Young's modulus, mean nearest-neighbour distance, bulk modulus and transverse speed of sound of crystals of space group C2/m

We calculate the Young's modulus, mean nearest-neighbour distance, bulk modulus and transverse speed of sound of 14 crystals of space group C2/m with PBEsol in the unnamed code and collect the values in the table below.

| crystal | Young's modulus (GPa) | mean nearest-neighbour distance (Å) | bulk modulus (GPa) | transverse speed of sound (km/s) |
|---|---|---|---|---|
| Hf2TiNbC4 | 487.55 | 2.2229 | 270.8 | 4.51 |
| Ru3OsP8 | 367.53 | 2.2718 | 212.6 | 4.61 |
| Ca3Zr2HfN6 | 322.05 | 2.2890 | 176.7 | 4.71 |
| MoP2 | 312.23 | 2.3803 | 195.6 | 4.55 |
| Sc2GaIn2N5 | 293.31 | 2.1964 | 196.8 | 4.19 |
| Y3Sc2InN6 | 291.31 | 2.2849 | 179.5 | 4.48 |
| MgZn4O5 | 200.91 | 2.1156 | 180.2 | 3.48 |
| Sc6As2S | 130.47 | 2.6075 | 85.7 | 3.51 |
| Bi8TeSe3O8 | 95.53 | 2.5063 | 85.1 | 1.94 |
| LaY2Cu3O6 | 88.74 | 1.9274 | 121.5 | 2.48 |
| Na2In3AgS6 | 76.71 | 2.6555 | 59.8 | 2.50 |
| Ba2SrCaLi4Bi4 | 58.92 | 3.0340 | 31.6 | 2.03 |
| PbSbS2Br | 40.59 | 2.7175 | 32.2 | 1.66 |
| In5Ag2 | 14.64 | 3.0566 | 54.7 | 0.77 |

Crystals with a higher bulk modulus mostly have a smaller mean nearest-neighbour distance. Ru3OsP8 and LaY2Cu3O6 go against this tendency: Ru3OsP8 has the higher bulk modulus (212.6 GPa against 121.5 GPa), yet its mean nearest-neighbour distance is larger (2.2718 Å against 1.9274 Å).

The tendency fails again for Hf2TiNbC4 against MgZn4O5. With 270.8 GPa, Hf2TiNbC4 has a higher bulk modulus than MgZn4O5 with 180.2 GPa, while its mean nearest-neighbour distance, 2.2229 Å, is larger than the 2.1156 Å of MgZn4O5. The mean nearest-neighbour distance ranges from 1.9274 Å for LaY2Cu3O6 to 3.0566 Å for In5Ag2.